## Data on crystals of four elements: elastic constant C44, elastic constant C13 and bulk modulus

The table lists the elastic constant C44, elastic constant C13 and bulk modulus of 11 crystals of four elements, calculated with PET-MAD-S 1.6 in UPET 0.3.1.

| crystal | C44 (GPa) | C13 (GPa) | bulk modulus (GPa) |
|---|---|---|---|
| Mg3Cd4Te6Se (R3m) | 10.49 | 26 | 37.8 |
| AlInSbAs (R3m) | 21.17 | 29 | 52.2 |
| NaPdPtSb (P3m1) | 29.37 | 54 | 79.5 |
| Ga2BSb2As (P3m1) | 37.59 | 31 | 65.7 |
| AlCuSeS (P-4) | 43.63 | 62 | 73.9 |
| Zr10AlGaPb6 (P-31m) | 53.74 | 48 | 90.6 |
| ZrHf2Nb2N5 (I4mm) | 54.55 | 99 | 235.2 |
| HfTi3As3C (R3m) | 106.94 | 112 | 145.1 |
| TiMoSiC (R3m) | 117.22 | 132 | 179.5 |
| Zr3Mo3C2N4 (P-3m1) | 127.67 | 184 | 252.7 |
| HfNb4C2N3 (R3m) | 158.70 | 207 | 268.1 |

- The highest elastic constant C44 in the table belongs to HfNb4C2N3, at 158.70 GPa, and the lowest to Mg3Cd4Te6Se, at 10.49 GPa.
- Where the elastic constant C44 is higher, the elastic constant C13 is mostly higher too.
- Ga2BSb2As and NaPdPtSb go against this tendency. The elastic constant C44 of Ga2BSb2As is higher (37.59 GPa against 29.37 GPa), yet its elastic constant C13 is lower: 31 GPa against 54 GPa.
- The mean elastic constant C44 is 127.63 GPa for the 4 crystals that contain carbon and 35.79 GPa for the others.